Below are the band gaps of 7 crystals that contain gallium, as calculated using PBEsol in PySCF. The geometries used here are those obtained from an earlier relaxation with PBE. Mean atomic masses are taken from the formulae rather than from the calculations.

```
crystal          mean atomic mass (u)  band gap (eV)
GaInSb2 (R3m)                     107            0.0
GaInAsP (P3m1)                     73            0.0
MnGa4 (Im-3m)                      67            0.0
Ga2InN3 (Imm2)                     49            0.5
AlGaIn2N4 (Pm)                     48            0.6
Ga3AlN4 (P-43m)                    37            2.1
Sc2GaN3 (P-3m1)                    34            0.7
```

Splitting the table, the 4 crystals that contain nitrogen give a mean band gap of 1.0 eV and the others 0.0 eV. Crystals whose mean atomic mass is higher mostly show a smaller band gap. Compare Ga3AlN4 with Sc2GaN3: mean atomic mass 37 u against 34 u, band gap 2.1 eV against 0.7 eV. Here the higher mean atomic mass comes with a larger band gap, contrary to the tendency.